Table 1 lists the mean nearest-neighbour distance, transverse speed of sound and elastic constant C44 of 10 crystals that contain indium, calculated at the PBEsol level with the unnamed plane-wave code.

| crystal | structure | mean nearest-neighbour distance (Å) | transverse speed of sound (km/s) | C44 (GPa) |
|---|---|---|---|---|
| AlIn3Sb3As | R3m | 2.637 | 2.04 | 18.2 |
| In2HgTe4 | I-42m | 2.815 | 1.50 | 18.3 |
| InSb2BrO4 | P4/mmm | 2.319 | 2.48 | 25.4 |
| InAu2 | I4/mcm | 2.782 | 1.52 | 25.7 |
| AlGaIn2S6 | P-6m2 | 2.429 | 2.68 | 40.2 |
| InNiAu2 | P4/mmm | 2.830 | 1.53 | 44.6 |
| LuAlIn2O6 | R3 | 2.002 | 3.16 | 71.7 |
| Ba2InOsO6 | Fm-3m | 2.166 | 3.15 | 73.3 |
| ScAl2InN4 | P-42m | 1.967 | 3.92 | 90.7 |
| Ti4InGeC2 | P-6m2 | 2.292 | 4.29 | 110.3 |

Across the table, transverse speed of sound and elastic constant C44 broadly rise together. For AlIn3Sb3As and InAu2, the trend does not hold: the transverse speed of sound is 2.04 km/s for AlIn3Sb3As and 1.52 km/s for InAu2, whereas the elastic constant C44 is 18.2 GPa and 25.7 GPa, respectively, so the elastic constant C44 of AlIn3Sb3As is lower.

Likewise, InSb2BrO4 shows a higher transverse speed of sound than InNiAu2 (2.48 km/s and 1.53 km/s, respectively) but an elastic constant C44 that is lower (25.4 GPa against 44.6 GPa). At 110.3 GPa, the elastic constant C44 of Ti4InGeC2 is the highest in the table. That of AlIn3Sb3As, 18.2 GPa, is the lowest.